This page collects 16 crystals that contain germanium together with their volume per atom and formation energy, which we calculated with PET-MAD-S 1.6 using UPET. Note on the columns: the mean atomic mass follows from the formula alone and does not depend on the calculations.

```
crystal       structure  mean atomic mass (u)  volume per atom (Å³)  formation energy (eV/atom)
Ge7SnPb4             Cm                 121.3                  30.0                       0.206
Ba3Ge2         P4_32_12                 111.5                  34.0                      -0.685
ZnCu2GeTe4          I-4                  96.9                  27.3                      -0.243
In2GeTe2S2         Imm2                  88.8                  26.2                      -0.301
SiGe6Sn5           P31m                  88.1                  27.5                       0.044
Si6GePb3            R3m                  86.3                  26.2                       0.342
Ca3Hf3Ge2C2       P-4m2                  82.5                  19.5                      -0.349
NbWSi3Ge             Pm                  72.3                  14.3                      -0.289
GaGe           wurtzite                  71.2                  22.6                       0.179
Ge4SeS3            R-3m                  58.2                  20.5                      -0.160
Ge3Sn3P5N3          P-6                  55.1                  20.3                       0.356
TiNbSi3Ge          C222                  49.6                  14.6                      -0.488
Cd2SiGeN4          P3m1                  47.7                  12.8                      -0.009
Si6GeSn            P3m1                  45.0                  22.1                       0.096
LiTlGeF6          F-43m                  44.2                  14.2                      -2.669
GeF2         P2_12_12_1                  36.9                  16.7                      -2.190
```

Looking at the volume per atom, the values span from 12.8 Å³ for Cd2SiGeN4 to 34.0 Å³ for Ba3Ge2. Crystals with a higher mean atomic mass mostly have a larger volume per atom as well, although the trend is not strict. One exception to this is NbWSi3Ge, which has a higher mean atomic mass than Si6GeSn (72.3 u against 45.0 u), yet its volume per atom of 14.3 Å³ is smaller than the 22.1 Å³ of Si6GeSn. Cd2SiGeN4 and GeF2 also go against the tendency. The mean atomic mass of Cd2SiGeN4 is higher at 47.7 u, compared with 36.9 u for GeF2, but its volume per atom is smaller, 12.8 Å³ against 16.7 Å³.